Calculated values of lattice parameter a and longitudinal speed of sound, crystals of space group P-6 that contain nitrogen

This table collects calculated lattice parameter a and longitudinal speed of sound for 6 crystals of space group P-6 that contain nitrogen. The calculations used PBE and were carried out in the unnamed plane-wave code.

| crystal | a (Å) | longitudinal speed of sound (km/s) |
|---|---|---|
| Ge3Sn3N8 | 8.515 | 5.553 |
| Ti3Si3N8 | 8.080 | 8.862 |
| Hf3Ge3N8 | 8.595 | 5.267 |
| Zr3Si3N8 | 8.405 | 6.892 |
| Sr6AlGaN6 | 7.631 | 4.972 |
| Hf3Si3N8 | 8.370 | 5.872 |

Sorting by lattice parameter a does not produce any recognizable order in the longitudinal speed of sound.